Crystals that contain titanium: volume per atom and density

We calculated volume per atom and density for 16 crystals that contain titanium with PBE, using Quantum ESPRESSO. The table gives the results. The mean atomic mass is derived from the formula rather than computed.

| crystal | mean atomic mass (u) | volume per atom (Å³) | density (g/cm³) |
|---|---|---|---|
| Sr2TiNbS6 (P4/mmm) | 50.8 | 22.4 | 3.77 |
| CaTi2O5 (Pmmn) | 27.0 | 13.3 | 3.36 |
| HfTi2CN2 (P3m1) | 52.4 | 10.6 | 8.23 |
| Hf2TiSiO8 (Cmm2) | 46.7 | 11.0 | 7.04 |
| Ti3Pd2PtGe3 (Amm2) | 85.5 | 15.9 | 8.93 |
| TiNbB2 (Pmn2_1) | 40.6 | 11.1 | 6.08 |
| Ti2NbVO8 (Cmm2) | 30.6 | 10.9 | 4.66 |
| BaTi3Pb2O9 (Cmmm) | 56.0 | 12.7 | 7.33 |
| HfTi3Si4 (Pmmm) | 54.3 | 15.4 | 5.85 |
| Cs3TiF7 (P4/mbm) | 52.7 | 21.6 | 4.05 |
| ZrHf2TiO8 (C222) | 52.0 | 13.6 | 6.34 |
| La2YTi3O9 (P-3m1) | 43.6 | 12.2 | 5.95 |
| TiMoPb2O6 (Fm-3m) | 65.4 | 12.8 | 8.51 |
| Zr2HfTiN4 (P-6m2) | 58.1 | 11.4 | 8.45 |
| Ti3VSi4Ge4 (Imm2) | 49.8 | 15.0 | 5.52 |
| Li2TiO3 (C2/c) | 18.3 | 9.0 | 3.36 |

Where the mean atomic mass is higher, the density is mostly higher as well. Cs3TiF7 departs from this. Its mean atomic mass is higher than that of Hf2TiSiO8 (52.7 u against 46.7 u), yet its density is lower (4.05 g/cm³ against 7.04 g/cm³). Density is mean atomic mass over volume per atom. The atoms of Cs3TiF7 are heavier, but each occupies 21.6 Å³, against 11.0 Å³ in Hf2TiSiO8, so Cs3TiF7 is less dense. Sr2TiNbS6 is a further exception: its mean atomic mass is higher than that of TiNbB2 (50.8 u against 40.6 u), yet its density is lower (3.77 g/cm³ against 6.08 g/cm³). Sr2TiNbS6 is less dense than TiNbB2 because its volume per atom, 22.4 Å³, exceeds that of TiNbB2, 11.1 Å³, by enough to offset its heavier atoms. Similar mean atomic mass does not mean similar density: Cs3TiF7 and ZrHf2TiO8 have 52.7 u and 52.0 u, but 4.05 g/cm³ and 6.34 g/cm³. Measured volumes are usually slightly smaller than those from PBE, so the densities here are likely slightly too low.